This table holds calculated values of the distance to the site's neighbours, maximum gap near the Fermi level, substitution energy and change in volume per atom for 9 point defects in crystals that contain sulfur, obtained with rev-vdW-DF2 in VASP.

```
crystal   crystal structure                      defect  mean distance to neighbours (Å)  max. gap near the Fermi level (eV)  substitution energy (eV)  change in volume (%)
BiSI                   Pnma  Hf-doped, cell of 24 atoms                           2.4382                                 1.7                    −1.315                  1.19
WSeS                  P-6m2  Mo-doped, cell of 24 atoms                           2.4315                                 0.8                    −0.238                 −0.07
PtSnS4                 P3m1  Cr-doped, cell of 24 atoms                           2.4083                                 0.4                     0.104                 −1.73
Mo4Te5S3                 Pm  Se-doped, cell of 24 atoms                           2.5447                                 0.5                     0.507                  0.76
WMoTe3S                P3m1   I-doped, cell of 24 atoms                           2.7870                                 0.4                     1.218                  3.99
W2TeSe2S               P3m1  Br-doped, cell of 24 atoms                           2.6799                                 0.3                     1.346                  0.40
WMo3S8                 Pmm2  Br-doped, cell of 24 atoms                           2.6460                                 0.5                     1.510                  1.23
SbSI                   Pnma  Se-doped, cell of 24 atoms                           2.7884                                 1.2                     1.680                 −1.63
W4SeS7                 P3m1  As-doped, cell of 36 atoms                           2.5518                                 0.6                     2.141                 −0.09
```

The maximum gap near the Fermi level is largest for Hf-doped BiSI, at 1.7 eV, and smallest for Br-doped W2TeSe2S, at 0.3 eV. Across the table, the maximum gap near the Fermi level gives no clear indication of the substitution energy. The mean maximum gap near the Fermi level is 0.4 eV among the 3 crystals that contain tellurium and 0.9 eV among the others. Only neutral defects appear, and the reference for exchanged atoms is the pure elements.